Calculated density of states near the Fermi level, substitution energy and distance to the site's neighbours for cobalt-doped crystals

The following density of states near the Fermi level, substitution energy and distance to the site's neighbours of 9 cobalt-doped crystals were calculated with the unnamed code at the PBE level.

| crystal | crystal structure | defect | DOS within 0.4 eV of the Fermi level (states/eV per atom) | substitution energy (eV) | mean distance to neighbours (Å) |
|---|---|---|---|---|---|
| FeNi4 | I4/m | Co-doped, cell of 30 atoms | 1.146 | 0.05 | 2.497 |
| TiNi2PtSi4 | Pm | Co-doped, cell of 32 atoms | 0.570 | 0.07 | 2.586 |
| LaCu2Si2 | I4/mmm | Co-doped, cell of 25 atoms | 0.367 | -0.10 | 2.334 |
| Li3Al2Pd3 | Pmm2 | Co-doped, cell of 32 atoms | 0.463 | 1.38 | 2.673 |
| Ni2PdPtSi4 | Pm | Co-doped, cell of 32 atoms | 0.298 | 0.10 | 2.511 |
| Cu2Sb | P4/nmm | Co-doped, −1.5% biaxial strain in the (001) plane, cell of 24 atoms | 0.371 | 0.04 | 2.688 |
| Os | hcp | Co-doped, cell of 36 atoms | 0.634 | 0.37 | 2.706 |
| Fe | bcc | Co-doped, cell of 32 atoms | 0.899 | -0.10 | 2.451 |
| Pt3IrSi4 | Pm | Co-doped, cell of 32 atoms | 0.241 | 0.37 | 2.586 |

In general, the distance to the site's neighbours is larger where the substitution energy is higher. Co-doped Ni2PdPtSi4 and Co-doped Cu2Sb go against this tendency: Co-doped Ni2PdPtSi4 has the higher substitution energy (0.10 eV against 0.04 eV), yet its distance to the site's neighbours is smaller (2.511 Å against 2.688 Å). The distances to the site's neighbours span 2.334 Å (Co-doped LaCu2Si2) to 2.706 Å (Co-doped Os).

The defects are neutral, and their energies are for atoms exchanged with the pure elements.